Density and lattice parameter a calculated for crystals of space group P-62m that contain germanium

The table below gives density and lattice parameter a for 9 crystals of space group P-62m that contain germanium. All values were obtained from PBEsol calculations carried out in CP2K 2026.2.

| crystal | density (g/cm³) | a (Å) |
|---|---|---|
| CaAgGe | 5.748 | 7.06 |
| CaCdGe | 5.438 | 7.29 |
| Ti3W3SiGe2 | 10.451 | 6.99 |
| HfRhGe | 12.081 | 6.56 |
| Ti3Ni3SiGe2 | 6.780 | 6.18 |
| Ti3Ta3SiGe2 | 9.973 | 6.81 |
| Ti3Mo3SiGe2 | 7.281 | 6.99 |
| Zr3Ti3SiGe2 | 6.140 | 7.03 |
| CaInGe | 5.112 | 7.47 |

The largest lattice parameter a in the table belongs to CaInGe (7.47 Å), and the smallest to Ti3Ni3SiGe2 (6.18 Å). As a rule, though not without exceptions, the crystals with the larger lattice parameters a show the lower densities. Compared with Ti3Ni3SiGe2, Ti3W3SiGe2 has a larger lattice parameter a (6.99 Å versus 6.18 Å) but a density that is higher (10.451 g/cm³ versus 6.780 g/cm³), contrary to the general tendency. With almost equal lattice parameters a (6.99 Å for Ti3W3SiGe2, 7.03 Å for Zr3Ti3SiGe2), the two crystals still differ distinctly in density: 10.451 g/cm³ against 6.140 g/cm³.